## Results for crystals of two elements: volume per atom and bulk modulus

Here we report calculated volume per atom and bulk modulus for 9 crystals of two elements. All values come from vdW-DF-cx calculations run in VASP 6.6.1.

| crystal | structure | volume per atom (Å³) | bulk modulus (GPa) |
|---|---|---|---|
| LaIn3 | Cu3Au type | 26.2 | 58 |
| BaAl2 | cubic Laves | 24.9 | 46 |
| GaAs | zinc blende | 22.9 | 68 |
| GaP | zinc blende | 20.2 | 83 |
| NbMo | CsCl type | 16.5 | 235 |
| CO2 | P4_2/mnm | 15.9 | 5 |
| FeMo | CsCl type | 13.1 | 244 |
| GaN | zinc blende | 11.4 | 186 |
| VC | rock salt | 8.8 | 323 |

Of all the entries, VC reaches the highest bulk modulus (323 GPa), while CO2 has the lowest bulk modulus (5 GPa). As a rule, though not a strict one, the volume per atom decreases as the bulk modulus increases. One exception is given by GaAs and CO2: the bulk modulus is higher for GaAs (68 GPa) than for CO2 (5 GPa), while the volume per atom is larger for GaAs (22.9 Å³) than for CO2 (15.9 Å³).